# Crystals of three elements, calculated elastic constant C11 and formation energy

Unnamed-code calculations with PBEsol gave the elastic constant C11 and formation energy of the 18 crystals of three elements tabulated below.

| crystal | structure | C11 (GPa) | formation energy (eV/atom) |
|---|---|---|---|
| ZrNbB4 | P6/mmm | 601 | -0.9427 |
| Ga2InN3 | P-3m1 | 390 | 0.0047 |
| Ta2NbRu3 | P4/mmm | 384 | -0.2727 |
| Ru4Si3Ge | R3 | 380 | -0.5994 |
| HfCuN2 | P3m1 | 347 | -0.6804 |
| NbPdSi | P-62m | 344 | -0.7051 |
| TiRuGe | P-62m | 332 | -0.6670 |
| Nb2Al3Pt | P6_3/mmc | 315 | -0.6891 |
| TaSiSb | P4/nmm | 259 | -0.3836 |
| YGaPt2 | P6_3/mmc | 216 | -1.0517 |
| InNiCu | I4mm | 145 | -0.0138 |
| Mg3GaN | Pm-3m | 134 | -0.4122 |
| ZnBeTe2 | I-42d | 85 | -0.3710 |
| Cd4HgS5 | I-4 | 80 | -0.5535 |
| CsCr2P2 | I4/mmm | 78 | -0.3791 |
| In5Sb4As | R3m | 77 | -0.0847 |
| Al2HgTe4 | P-42m | 50 | -0.3313 |
| K3I2Cl | P-3m1 | 22 | -1.7378 |

Across these crystals, formation energy and elastic constant C11 vary without a clear connection.